# Minimum direct gaps of crystals that contain sulfur

We calculated the minimum direct gaps of 6 crystals that contain sulfur with HSE03 in VASP. The table gives the values. All structures used here had first been relaxed with HSE06. The mean atomic mass was taken from the chemical formula and was not calculated.

| crystal | mean atomic mass (u) | minimum direct gap (eV) |
|---|---|---|
| Ba2Ca2BiSbS (I4mm) | 102.5 | 0.91 |
| Ba2Ca2BiAsS (I4mm) | 95.8 | 0.87 |
| Ba2Ca2BiPS (I4mm) | 89.5 | 0.81 |
| CaAg2S2 (P-3m1) | 64.0 | 1.65 |
| Cu2ZnSnS4 (I-42m) | 54.9 | 1.10 |
| ScCuS2 (R-3m) | 43.2 | 2.98 |

Across the table, the mean atomic mass was generally lower for crystals whose minimum direct gap was larger. The tendency did not hold for Ba2Ca2BiSbS and Ba2Ca2BiPS. Although the minimum direct gap of Ba2Ca2BiSbS was larger (0.91 eV, compared with 0.81 eV), its mean atomic mass came out higher (102.5 u, compared with 89.5 u). Of the crystals in the table, ScCuS2 had the largest minimum direct gap, at 2.98 eV, and Ba2Ca2BiPS the smallest minimum direct gap, at 0.81 eV. Among the crystals in the table, 3 contain bismuth. Their mean minimum direct gap came to 0.86 eV, while the remaining crystals averaged 1.91 eV. Along the series Ba2Ca2BiPS 0.81 eV, Ba2Ca2BiAsS 0.87 eV, Ba2Ca2BiSbS 0.91 eV, in which one element moved down its group while the rest stayed the same, every step raised the minimum direct gap.